# Crystals of space group I4/mmm that contain oxygen: band gaps

VASP 6.6.1 calculations at the TPSS level were carried out for 13 crystals of space group I4/mmm that contain oxygen, and the resulting band gaps are tabulated below. Structural relaxation was carried out in advance with PBEsol. Unlike the other values, the mean atomic mass follows from the chemical formula.

```
crystal,band gap (eV),mean atomic mass (u)
Sr2TiO4,2.11,41.01
La2CoO4,0.00,57.25
Zr2Pb3O7,2.10,76.34
Mg3Cd2O5,0.92,37.77
Na2HgO2,1.90,55.71
Na2PbO2,0.00,57.04
SrLi2Ta2O7,2.27,47.95
SiO2,5.78,20.03
Zr2HfO6,3.57,50.77
Ba3Zr2O7,3.28,58.87
Mg3Zn2O5,2.17,28.37
Mg3Cu2O5,0.00,28.00
K2HgO2,2.35,62.16
```

A close match in the band gap is found between Sr2TiO4 and Zr2Pb3O7 (2.11 eV and 2.10 eV). Their mean atomic masses, 41.01 u and 76.34 u, are clearly apart. For these crystals, the mean atomic mass cannot be judged from the band gap, as no clear trend is seen.